### Results for crystals of three elements: minimum direct gap and formation energy

For 9 crystals of three elements, the minimum direct gap and formation energy were calculated with PBEsol using GPAW 26.7.0. The results are collected in the following table. Mean atomic masses are also listed. They follow from the formula of each crystal rather than from the calculations.

| crystal | structure | mean atomic mass (u) | minimum direct gap (eV) | formation energy (eV/atom) |
|---|---|---|---|---|
| NaYO2 | R-3m | 36 | 4.4 | -2.87 |
| Ba2Hf7O16 | R-3 | 71 | 4.3 | -3.46 |
| GeSnO4 | I4_1md | 43 | 1.0 | -1.72 |
| RbInS2 | P6_3/mmc | 66 | 2.0 | -0.93 |
| FePCl | Pmn2_1 | 41 | 0.6 | -0.50 |
| Cs3BiCl6 | Fm-3m | 82 | 3.8 | -1.65 |
| AlInAs2 | R3m | 73 | 0.5 | -0.30 |
| YGaN2 | R-3m | 47 | 1.9 | -0.94 |
| KSrH3 | cubic perovskite | 26 | 1.7 | 0.03 |

Crystals with a higher formation energy tend to have a smaller minimum direct gap, although the relation is not strict. The trend does not hold for all pairs. The formation energy of RbInS2 is higher than that of GeSnO4 (-0.93 eV/atom against -1.72 eV/atom), but its minimum direct gap is larger (2.0 eV against 1.0 eV). The comparison between KSrH3 and FePCl yields an additional exception, since KSrH3 combines the higher formation energy (0.03 eV/atom versus -0.50 eV/atom) with a minimum direct gap that is larger than that of FePCl (1.7 eV versus 0.6 eV). The largest minimum direct gap in the table belongs to NaYO2 (4.4 eV), whereas the smallest minimum direct gap is found for AlInAs2 (0.5 eV). The 3 crystals that contain oxygen have a mean minimum direct gap of 3.2 eV, compared with 1.8 eV for the remaining ones.